Net spin moment per atom, formation energy and volume per atom in crystals of space group F-43m

Calculations with PBE+U in VASP 6.6.1 give the net spin moment per atom, formation energy and volume per atom shown here. The set holds 17 crystals of space group F-43m. The mean atomic mass is not a calculated result. It follows from the formula.

| crystal | net moment per atom (μB) | formation energy (eV/atom) | mean atomic mass (u) | volume per atom (Å³) |
|---|---|---|---|---|
| Gd4MgRu | 5.0 | -0.19 | 125.73 | 28.08 |
| Gd4GaNi | 5.0 | -0.30 | 126.24 | 25.66 |
| Eu4PdSn | 4.9 | -0.47 | 138.83 | 33.66 |
| Gd4InIr | 4.9 | -0.51 | 156.01 | 27.79 |
| La5Gd3Ir2Pb2 | 0.0 | -0.52 | 163.76 | 30.41 |
| Gd4PtPb | 5.0 | -0.60 | 171.88 | 28.96 |
| ZnNi5O8 | 0.1 | -1.13 | 34.77 | 10.21 |
| MgNi5O8 | 0.1 | -1.30 | 31.84 | 10.23 |
| MnZnNi4O8 | 0.6 | -1.31 | 34.51 | 10.45 |
| MgFeNi4O8 | 0.0 | -1.45 | 31.64 | 10.43 |
| VZnNi4O8 | 0.5 | -1.53 | 34.22 | 10.57 |
| CaMnCo4O8 | 0.4 | -1.71 | 32.77 | 10.52 |
| BeFe5O8 | 1.0 | -1.79 | 29.73 | 10.21 |
| Mn4CdFeO8 | 0.9 | -1.82 | 36.86 | 12.00 |
| Mn5ZnO8 | 1.5 | -1.94 | 33.43 | 11.56 |
| MgMnFe4O8 | 1.1 | -1.98 | 30.76 | 11.29 |
| Tl4FeF7 | 0.4 | -2.17 | 83.86 | 25.00 |

- There is a tendency here. Crystals with a larger volume per atom mostly show a higher mean atomic mass too.
- MgMnFe4O8 goes against this. Its volume per atom is larger than that of ZnNi5O8, 11.29 Å³ against 10.21 Å³. Yet its mean atomic mass is lower: 30.76 u against 34.77 u.
- Of the crystals listed, 10 contain oxygen. On average their volume per atom is 10.75 Å³, against 28.51 Å³ for the rest.